Summary of minimum direct gaps for crystals of space group P-3m1

We calculated the minimum direct gaps of 13 crystals of space group P-3m1 with GLLB-SC, using GPAW, and the results are given below. All structures had first been relaxed with rev-vdW-DF2. The mean atomic mass came from the formula, not from the calculations.

| crystal | minimum direct gap (eV) | mean atomic mass (u) |
|---|---|---|
| AlBN2 | 4.7 | 16 |
| CdH2O2 | 4.1 | 29 |
| BSbN2 | 3.0 | 40 |
| Si3H | 2.1 | 21 |
| PtSnS4 | 1.9 | 74 |
| WMoS4 | 1.8 | 68 |
| Y2Ge2Te5 | 1.5 | 107 |
| Sc2Ge2Te5 | 1.2 | 97 |
| Sc2GeSb2Se7 | 0.8 | 80 |
| GeBi4Te7 | 0.8 | 150 |
| Ge2Sb2S5 | 0.8 | 61 |
| SnBi4Te7 | 0.7 | 154 |
| Ge2Sb2Se5 | 0.4 | 87 |

Crystals with a larger minimum direct gap mostly had a lower mean atomic mass. A counterexample was Y2Ge2Te5 compared with Sc2GeSb2Se7. Its minimum direct gap of 1.5 eV exceeded the 0.8 eV of Sc2GeSb2Se7, but its mean atomic mass of 107 u was higher than the 80 u of Sc2GeSb2Se7. The minimum direct gap ranged from 0.4 eV for Ge2Sb2Se5 to 4.7 eV for AlBN2.